For 7 crystals that contain oxygen, effective electron mass, volume per atom and band gap as calculated with PBEsol using VASP.

```
crystal              structure  electron mass (mₑ)  volume per atom (Å³)  band gap (eV)
Ba2Bi2Se3O2               C2/m                0.33                26.130            1.3
HfSn3O8                  P-4m2                0.21                11.291            1.3
SrTiO3        cubic perovskite                0.54                11.827            1.8
NaBi4IO6                P6/mmm                0.32                24.853            1.9
Sc3InO6                     Pc                0.58                11.492            3.7
BaLi2MgAs2O8               P-3                0.49                12.064            3.8
Ca4OF6                P4_2/nmc                0.57                14.278            4.8
```

Volume per atom shows no clear dependence on effective electron mass among these crystals. The largest volume per atom belongs to Ba2Bi2Se3O2 at 26.130 Å³, the smallest volume per atom to HfSn3O8 at 11.291 Å³.